# Calculated densities of states near the Fermi level of crystals of space group P4/mmm

Calculated values (PBEsol+SOC, VASP 6.6.1) of the densities of states near the Fermi level for 13 crystals of space group P4/mmm follow. Structures had been relaxed with r2SCAN before these calculations. No calculation lies behind the mean atomic mass. The formula fixes it.

| crystal | mean atomic mass (u) | DOS within 0.2 eV of the Fermi level (states/eV per atom) |
|---|---|---|
| HfNbC2 | 73.85 | 0.308 |
| InCuAu2 | 143.08 | 0.294 |
| Ca2Ti2O5 | 28.43 | 0.360 |
| NbPtRh2 | 123.45 | 0.676 |
| CoCuSn4 | 99.55 | 0.460 |
| HfNbV2N4 | 53.66 | 0.737 |
| AlFe5Si4 | 41.85 | 0.348 |
| InAg | 111.34 | 0.334 |
| NbAl6Mo | 43.84 | 0.505 |
| InNiAu2 | 141.86 | 0.557 |
| NbCu6Mo | 71.27 | 0.442 |
| InAu2Pd | 153.79 | 0.457 |
| NbCu2Pt | 103.77 | 1.195 |

Sorting by density of states near the Fermi level gives no recognisable order in mean atomic mass. The highest density of states near the Fermi level in the table belongs to NbCu2Pt (1.195 states/eV per atom), the lowest to InCuAu2 (0.294 states/eV per atom).